This table holds calculated values of the volume per atom and density for 15 crystals that contain hydrogen, obtained with PBE in VASP.

| crystal | structure | volume per atom (Å³) | density (g/cm³) |
|---|---|---|---|
| HgH3 | I4/mmm | 8.9 | 9.48 |
| CaOsH | P4/mmm | 15.7 | 8.18 |
| Mo3H | ReO3 type | 14.8 | 8.12 |
| HfH3 | P6/mmm | 9.8 | 7.69 |
| HfH5 | P4mm | 8.7 | 5.85 |
| LiReH6 | P4/mmm | 7.3 | 5.66 |
| In2SiH2 | I4/mmm | 16.9 | 5.11 |
| Sn5H | P-3m1 | 33.9 | 4.86 |
| BaH4 | R-3m | 11.7 | 4.01 |
| Ba8H | F-43m | 57.4 | 3.54 |
| CsH3 | I4/mmm | 18.4 | 3.06 |
| ScH5 | P6/mmm | 6.6 | 2.09 |
| Be8H | P-6m2 | 7.6 | 1.78 |
| Al3H2 | C2/m | 16.7 | 1.65 |
| MgH2 | fluorite | 8.9 | 1.63 |

The density is highest for HgH3, at 9.48 g/cm³, and lowest for MgH2, at 1.63 g/cm³. In this table, the volume per atom does not follow the density in any clear way. The density of a crystal equals its mean atomic mass divided by its volume per atom. With mass in u and volume in Å³, multiplying this ratio by 1.6605 gives the density in g/cm³.